# Calculated maximum shift of a host atom, gap between filled and empty levels and outward shift of the neighbours for selenium vacancies

The following table collects the maximum shift of a host atom, gap between filled and empty levels and outward shift of the neighbours for 15 selenium vacancies. Every entry comes from a calculation with PBEsol in VASP 6.6.1.

```
crystal,crystal structure,defect,max. shift of a host atom (Å),gap between filled and empty levels (eV),mean outward shift of neighbours (Å)
Sr3Te2Se,P-6m2,"Se vacancy, cell of 23 atoms",0.044,0.000,0.04
Mg6TeSe3S2,P3m1,"Se vacancy (site 3 of 3), cell of 47 atoms",0.332,1.375,-0.25
Bi3SbSe6,–,"Se vacancy (site 1 of 6), sheet, cell of 19 atoms",0.180,0.413,-0.07
TeSe5,C2,"Se vacancy (site 2 of 3), cell of 35 atoms",0.235,0.000,-0.02
Mo4Se7S,–,"Se vacancy (site 1 of 3), sheet, cell of 35 atoms",0.103,1.103,-0.02
Zn4CdSe5,R3m,"Se vacancy (site 4 of 5), cell of 29 atoms",0.668,0.967,-0.28
MgZn5Se3S3,P3m1,"Se vacancy (site 3 of 3), cell of 35 atoms",0.649,1.624,-0.32
Cd3SeS2,P3m1,"Se vacancy, cell of 23 atoms",0.519,1.091,-0.28
CsAsSe2,P2_1/c,"Se vacancy (site 4 of 4), cell of 31 atoms",2.295,0.934,-0.37
ZrHf2Se6,–,"Se vacancy (next to 3 Hf), sheet, cell of 26 atoms",0.324,0.000,0.32
CdSe2,Pa-3,"Se vacancy, cell of 23 atoms",0.335,0.614,-0.34
CdPb2SeS2,P-3m1,"Se vacancy, cell of 23 atoms",0.116,0.382,-0.12
BiSbSe3,–,"Se vacancy (next to 3 Bi and 3 Sb), sheet, cell of 34 atoms",0.144,0.445,-0.11
CdHgSeS,R3m,"Se vacancy, cell of 27 atoms",0.731,0.993,-0.38
Pt2TeSe3,–,"Se vacancy (site 2 of 3), sheet, cell of 23 atoms",0.214,0.000,0.08
```

Comparing the columns, crystals with a larger outward shift of the neighbours mostly have a smaller gap between filled and empty levels. An exception appears with the Se vacancy in Mg6TeSe3S2 and the Se vacancy in CsAsSe2. Although the Se vacancy in Mg6TeSe3S2 has the larger outward shift of the neighbours (−0.25 Å against −0.37 Å), its gap between filled and empty levels of 1.375 eV is larger than the 0.934 eV of the Se vacancy in CsAsSe2.